# Computed electron affinity, ionisation energy, minimum direct gap and mean nearest-neighbour distance of sheets that contain tellurium

The table below lists the electron affinity, ionisation energy, minimum direct gap and mean nearest-neighbour distance of 7 sheets that contain tellurium, calculated with PBEsol in GPAW.

<table>
<tr><th>crystal</th><th>electron affinity (eV)</th><th>ionisation energy (eV)</th><th>minimum direct gap (eV)</th><th>mean nearest-neighbour distance (Å)</th></tr>
<tr><td>ZnTeO4</td><td>6.052</td><td>8.12</td><td>2.4</td><td>1.8936</td></tr>
<tr><td>Ga6TeSe3S2</td><td>3.657</td><td>5.88</td><td>2.0</td><td>2.4366</td></tr>
<tr><td>CuTe2Br</td><td>4.170</td><td>5.11</td><td>1.2</td><td>2.4721</td></tr>
<tr><td>Ge4TeSe3</td><td>3.435</td><td>4.23</td><td>0.8</td><td>2.5492</td></tr>
<tr><td>W3MoTe8</td><td>3.619</td><td>4.81</td><td>1.2</td><td>2.7048</td></tr>
<tr><td>HfTeSe</td><td>4.747</td><td>4.82</td><td>0.8</td><td>2.7226</td></tr>
<tr><td>BiAsTe2Se</td><td>4.583</td><td>5.02</td><td>0.9</td><td>2.8374</td></tr>
</table>

The upper end of the mean nearest-neighbour distance range was 2.8374 Å, for BiAsTe2Se. The lower end was 1.8936 Å, for ZnTeO4. Crystals with a larger mean nearest-neighbour distance generally had a smaller minimum direct gap. BiAsTe2Se and Ge4TeSe3 went against this trend. BiAsTe2Se had the larger mean nearest-neighbour distance of the two (2.8374 Å against 2.5492 Å), yet its minimum direct gap was larger: 0.9 eV against 0.8 eV. A pair with almost equal mean nearest-neighbour distance but distinct minimum direct gap was Ga6TeSe3S2 and CuTe2Br: 2.4366 Å and 2.4721 Å, against 2.0 eV and 1.2 eV.